## Work function and maximum atomic spin moment of films that contain cobalt

Below are 14 films that contain cobalt with their work function and maximum atomic spin moment. All values were calculated with BLYP using SIESTA. All structures were relaxed with PBEsol before these calculations.

| crystal | crystal structure | film | work function (eV) | max. spin moment of an atom (μB) |
|---|---|---|---|---|
| MnCoNiPd(110) | Pmm2 | 8.5 Å | 4.186 | 3.8 |
| MnCoSi(100) | Pnma | 8.4 Å | 3.316 | 3.5 |
| FeCoPt2(110) | Pmmm | 6.5 Å | 4.607 | 3.1 |
| FeCoNi(100) | I4mm | 3.7 Å | 3.713 | 2.9 |
| Fe2CoNi(110) | P4/mmm | 4.1 Å | 4.220 | 2.9 |
| FeCo2NiB2(110) | Fmm2 | 7.2 Å | 4.133 | 2.7 |
| Fe5Co(010) | Cmmm | 17.9 Å | 4.259 | 2.6 |
| AlFe2Co(110) | P4/mmm | 7.7 Å | 4.024 | 2.4 |
| CoNiPt2(110) | Pmmm | 4.3 Å | 4.771 | 2.0 |
| CoPd(001) | C2/m | 17.5 Å | 4.388 | 1.9 |
| Co3Rh(311) | Cu3Au type | 6.5 Å | 4.050 | 1.9 |
| CoAg(10-10) | R-3m | 5.4 Å | 4.034 | 1.8 |
| CoCu3(110) | Pmmm | 6.1 Å | 4.511 | 1.5 |
| Ti2Co(101) | I4/mmm | 11.3 Å | 2.219 | 0.1 |

Values of maximum atomic spin moment range from 0.1 μB for Ti2Co(101) to 3.8 μB for MnCoNiPd(110). Sorting by maximum atomic spin moment does not bring the work function into any clear order.